**Computed electron affinity, band gap and ionisation energy across films with (100) faces**

The table lists the electron affinity, band gap and ionisation energy of 12 films with (100) faces, calculated with HSE06@PBE in GPAW. All calculations use structures previously relaxed with PBE.

| crystal | crystal structure | film | electron affinity (eV) | band gap (eV) | ionisation energy (eV) |
|---|---|---|---|---|---|
| GaAlP2(100) | P-4m2 | 5.8 Å | 4.8 | 1.2 | 6.0 |
| Al4GaP5(100) | I-4 | 17.4 Å | 4.4 | 1.6 | 6.0 |
| In2Se3(100) | Imm2 | 10.4 Å | 4.3 | 2.0 | 6.3 |
| MgZnF4(100) | Cmmm | 13.4 Å | 4.3 | 6.6 | 10.9 |
| Zn3SO2(100) | Imm2 | 6.9 Å | 4.1 | 3.2 | 7.3 |
| SiGe(100) | Pmna | 7.9 Å, H-capped | 3.2 | 1.8 | 5.0 |
| Ta2O5(100) | Cmmm | 5.8 Å | 3.2 | 4.1 | 7.3 |
| Nb2O5(100) | C2/m | 6.5 Å | 3.1 | 4.0 | 7.1 |
| MgSiO3(100) | C2/m | 10.4 Å | 3.1 | 4.9 | 7.9 |
| MgF2(100) | rutile | 4.7 Å | 2.7 | 8.6 | 11.3 |
| HfSiO4(100) | I-4m2 | 7.5 Å | 2.4 | 4.9 | 7.3 |
| Na4ZrCO6(100) | C2 | 4.7 Å | 1.5 | 3.9 | 5.4 |

In most pairs, the crystal with the larger band gap also has the higher ionisation energy. Compare SiGe(100) with GaAlP2(100): the band gap is 1.8 eV against 1.2 eV, while the ionisation energy is 5.0 eV against 6.0 eV, so SiGe(100) has the lower ionisation energy despite the larger band gap.